Lattice parameter c and volume per atom were calculated for 6 crystals of space group R-3 that contain oxygen with PBEsol+D3 in SIESTA and are collected below. Mean atomic mass is not a calculated result. It follows from the formula.

| crystal | c (Å) | mean atomic mass (u) | volume per atom (Å³) |
|---|---|---|---|
| KBiO3 | 18.0496 | 59 | 17.298 |
| CaCdC2O6 | 16.2779 | 27 | 11.645 |
| KSbO3 | 18.0737 | 42 | 15.596 |
| AlGaO3 | 13.1957 | 29 | 9.128 |
| CdSnO3 | 14.8005 | 56 | 13.054 |
| Al2O3 | 13.3565 | 20 | 8.934 |

KBiO3 has the largest volume per atom in the table, 17.298 Å³. Al2O3 has the smallest, 8.934 Å³. Where the volume per atom is larger, the mean atomic mass is mostly higher too. CaCdC2O6 vs AlGaO3: the volume per atom of CaCdC2O6 is larger (11.645 Å³ vs 9.128 Å³), its mean atomic mass lower (27 u vs 29 u). Contrary to the trend.